Electron affinity, ionisation energy and minimum direct gap for a set of sheets that contain selenium

Below are the electron affinity, ionisation energy and minimum direct gap of 14 sheets that contain selenium. All values come from r2SCAN calculations run in GPAW. Before these calculations, all structures were relaxed with PBE+D3(BJ).

| crystal | form | electron affinity (eV) | ionisation energy (eV) | minimum direct gap (eV) |
|---|---|---|---|---|
| Al2SeS | 3 layers | 4.112 | 5.918 | 2.8 |
| GaSe | 2 layers | 3.732 | 5.752 | 2.0 |
| WSe2 | single layer | 3.484 | 5.275 | 1.8 |
| HfSe2 | 4 layers | 5.087 | 5.776 | 1.7 |
| InSe | parallel, Se over Se | 4.418 | 6.026 | 1.6 |
| MoSe2 | 2 layers | 4.038 | 5.261 | 1.6 |
| PtSe2 | parallel, Se over Pt | 4.623 | 5.410 | 1.3 |
| HfSnSe4 | 2 layers | 5.253 | 6.065 | 1.2 |
| SnSe2 | parallel, Se over a deeper Se | 5.320 | 6.263 | 1.2 |
| TiSeS | single layer | 5.724 | 6.488 | 1.2 |
| HfSn3Se8 | single layer | 5.788 | 6.114 | 1.0 |
| Bi2Se3 | 2 layers | 5.029 | 5.755 | 0.7 |
| GeSnSe4 | 2 layers | 5.658 | 6.021 | 0.5 |
| Sb2Te2Se | 3 layers | 4.304 | 4.664 | 0.4 |

The largest electron affinity in the table belongs to HfSn3Se8 (5.788 eV), and the smallest to WSe2 (3.484 eV). There is a tendency for a higher ionisation energy to come with a larger electron affinity, with some exceptions. One exception is Al2SeS compared with PtSe2: Al2SeS has the higher ionisation energy of the two (5.918 eV against 5.410 eV), yet its electron affinity is smaller (4.112 eV against 4.623 eV). If we take only the 4 crystals that contain tin, the mean electron affinity is 5.505 eV. For the rest it is 4.455 eV.